For 11 crystals of three elements, the minimum optical phonon frequency, effective electron mass and band gap were calculated with PBEsol using VASP. The results are tabulated below.

```
crystal   structure  min. optical phonon at Γ (cm⁻¹)  electron mass (mₑ)  band gap (eV)
Cs2PtF6       Fm-3m                             58.9                 2.6           2.70
HfTiO4       Pmc2_1                             30.6                 1.6           2.75
Si3SnO8         P-4                             23.3                 0.8           3.87
RbLiS2         P3m1                           -127.3                 0.7           1.38
K2PtS2         Immm                             87.8                 0.6           1.15
RbKS3        Cmc2_1                             52.4                 0.6           1.31
Al2InN3       P-3m1                            154.8                 0.4           2.48
RbMgSb       P4/nmm                             62.3                 0.3           1.06
GaInO3          R32                            129.5                 0.2           1.59
AlCuTe2       I-42d                             54.9                 0.1           1.15
Ga5As3P2         Cm                             70.0                 0.1           0.93
```

Where the effective electron mass was larger, the band gap was usually larger too. Against this, K2PtS2 had a larger effective electron mass than GaInO3 (0.6 mₑ and 0.2 mₑ), while its band gap was smaller (1.15 eV and 1.59 eV).

The phonon frequencies were listed in the table, with imaginary frequencies given as negative values. Any such value showed that the structure was unstable in the form computed.